Crystals that contain germanium, density and mean nearest-neighbour distance

I calculated the density and mean nearest-neighbour distance of 6 crystals that contain germanium with PBE, using the unnamed plane-wave code, and collected the results in the table below.

| crystal | density (g/cm³) | mean nearest-neighbour distance (Å) |
|---|---|---|
| W4SiGe5 (Imm2) | 9.0 | 2.54 |
| TiGeO4 (P2_1/c) | 5.0 | 1.92 |
| GeAs2Te2S2 (Imm2) | 4.7 | 2.48 |
| CeCu2Ge2 (I4/mmm) | 7.7 | 2.60 |
| Ge2SiN4 (P2_1/m) | 4.5 | 1.79 |
| CdNi3Ge4S8 (Pm) | 3.9 | 2.27 |

I see a tendency for crystals with a larger mean nearest-neighbour distance to have a higher density too, with some exceptions. Compare GeAs2Te2S2 with TiGeO4. With 2.48 Å against 1.92 Å, GeAs2Te2S2 has a larger mean nearest-neighbour distance, yet its density of 4.7 g/cm³ is lower than the 5.0 g/cm³ of TiGeO4. The density ranges from 3.9 g/cm³ for CdNi3Ge4S8 up to 9.0 g/cm³ for W4SiGe5.